**Volume per atom and density of crystals that contain silicon**

Here the volume per atom and density of 12 crystals that contain silicon are shown. Each value was calculated in VASP 6.6.1, with PBE as the method.

```
crystal          structure  volume per atom (Å³)  density (g/cm³)
SiBi             CsCl type                 23.92              8.2
WSiGe4              P4/mmm                 18.68              7.4
SiPb              wurtzite                 30.91              6.3
CsRuSi3   cubic perovskite                 22.22              4.8
Zr3TiSi8              Amm2                 16.22              4.7
WSiB4                F-43m                 15.50              4.6
CdSi2             P6_3/mmc                 21.31              4.4
Si2Sn                   P1                 23.36              4.1
Si2B3                P-3m1                  9.45              3.1
Si7P                 P-4m2                 17.71              2.7
LuBeSi4             P6/mmm                 32.26              2.5
Mg2Si3                R-3m                 19.75              2.2
```

The density does not follow the volume per atom in any clear way for the crystals listed here. In general, density is mean atomic mass over volume per atom. When u and Å³ are used, multiplication by 1.6605 gives the density in g/cm³. For LuBeSi4, the volume per atom is largest in the table, at 32.26 Å³. For Si2B3, it is smallest, at 9.45 Å³.